**Computed formation energy, density, mean nearest-neighbour distance and density of states near the Fermi level of selected crystals of three elements**

This table collects calculated formation energy, density, mean nearest-neighbour distance and density of states near the Fermi level for 7 crystals of three elements, obtained with MS-PBEl in VASP.

| crystal | formation energy (eV/atom) | density (g/cm³) | mean nearest-neighbour distance (Å) | DOS within 0.2 eV of the Fermi level (states/eV per atom) |
|---|---|---|---|---|
| LaCuO3 (cubic perovskite) | −1.9557 | 7.22 | 2.0914 | 0.22 |
| InWO4 (Cmmm) | −1.6424 | 8.13 | 1.9918 | 0.20 |
| ZrMoN2 (P-6m2) | −0.7512 | 8.14 | 2.1935 | 0.44 |
| Ta6CN2 (P-31m) | −0.7405 | 15.52 | 2.1556 | 0.32 |
| Ti2TaSi2 (P4/mbm) | −0.7135 | 7.23 | 2.5032 | 0.44 |
| Al4CuIr (I422) | −0.4713 | 6.66 | 2.5515 | 0.36 |
| Zn2Ni6C (Fm-3m) | −0.1280 | 8.66 | 2.0193 | 0.22 |

As a tendency, the density of states near the Fermi level increases with the mean nearest-neighbour distance, so crystals with a larger mean nearest-neighbour distance mostly show a higher density of states near the Fermi level. Compared with ZrMoN2, Al4CuIr has a larger mean nearest-neighbour distance (2.5515 Å against 2.1935 Å) but a lower density of states near the Fermi level (0.36 states/eV per atom against 0.44 states/eV per atom), which runs against the trend.